## Crystals that contain tantalum, calculated formation energy, electron–phonon coupling constant and longitudinal speed of sound

For 17 crystals that contain tantalum, the formation energy, electron–phonon coupling constant and longitudinal speed of sound were calculated with PBEsol in the unnamed plane-wave code. The values are given below.

| crystal | structure | formation energy (eV/atom) | electron–phonon coupling λ | longitudinal speed of sound (km/s) |
|---|---|---|---|---|
| TaWMoN3 | P3m1 | -0.6857 | 1.490 | 6.769 |
| TaNb7 | I4/mmm | -0.0053 | 1.288 | 4.864 |
| TaNb | CsCl type | 0.0012 | 1.101 | 4.516 |
| Ta2MoN3 | P-6 | -0.9655 | 0.682 | 6.354 |
| ZrTaGe2 | R-3m | -0.4043 | 0.676 | 4.873 |
| TiTaNbC3 | Imm2 | -0.7940 | 0.554 | 8.053 |
| ZrHf2TaN4 | P3m1 | -1.6993 | 0.443 | 6.415 |
| Zr3TaC4 | Pm-3m | -0.8841 | 0.426 | 7.780 |
| TaNb2 | cubic Laves | 0.1245 | 0.358 | 4.972 |
| Ta3Mo2 | R-3m | -0.1621 | 0.320 | 4.910 |
| Ta2C | P-31m | -0.6243 | 0.308 | 5.661 |
| TaMoSi | P-62m | -0.5817 | 0.273 | 6.099 |
| TaVRuW | F-43m | -0.1337 | 0.266 | 5.376 |
| Ti2TaSi4Ge2 | C222 | -0.5683 | 0.241 | 7.022 |
| TiTaRuW | F-43m | -0.1289 | 0.241 | 5.082 |
| TaGa3 | I4/mmm | -0.2291 | 0.168 | 4.946 |
| TiTa2Si2 | P4/mbm | -0.7422 | 0.160 | 6.155 |

As a rule, the formation energy falls as the longitudinal speed of sound rises in this table. Ti2TaSi4Ge2 and TiTa2Si2 run against this. Ti2TaSi4Ge2 has the higher longitudinal speed of sound (7.022 km/s against 6.155 km/s), but its formation energy, -0.5683 eV/atom, is higher than the -0.7422 eV/atom of TiTa2Si2. The tendency is also not followed by TiTaRuW when compared with ZrTaGe2. Although a higher longitudinal speed of sound is recorded for TiTaRuW (5.082 km/s, against 4.873 km/s for ZrTaGe2), its formation energy of -0.1289 eV/atom is higher than that of ZrTaGe2, which is -0.4043 eV/atom. Split by whether they contain nitrogen, the crystals give mean formation energies of -1.1168 eV/atom (3 crystals) and -0.3666 eV/atom (the rest).